The lattice parameter a, density and lattice parameter b of 7 crystals of space group P-1 that contain oxygen were computed with SevenNet, using SevenNet-0+D3(BJ), and are shown in the following table. One column, the mean atomic mass, comes from the formula rather than from the calculations.

| crystal | a (Å) | mean atomic mass (u) | density (g/cm³) | b (Å) |
|---|---|---|---|---|
| Bi3SbO7 | 6.59 | 78.24 | 8.794 | 6.8331 |
| CuSnH12N2O6 | 4.79 | 14.47 | 3.144 | 5.4425 |
| Bi3AsO7 | 6.37 | 73.99 | 8.693 | 6.9467 |
| Li3AlMo2As2O14 | 5.18 | 27.89 | 4.103 | 5.4503 |
| Y2TaNbO8 | 5.00 | 48.30 | 6.015 | 5.8111 |
| TaBi3O7 | 6.58 | 83.63 | 9.389 | 6.8522 |
| CuSiH12N2O6 | 4.57 | 10.35 | 2.588 | 5.1479 |

In most cases, the crystals with a larger lattice parameter a are also those with a higher mean atomic mass. One exception is Bi3SbO7. Its lattice parameter a is larger than that of TaBi3O7 (6.59 Å against 6.58 Å), and still its mean atomic mass, at 78.24 u, is lower than that of TaBi3O7, at 83.63 u.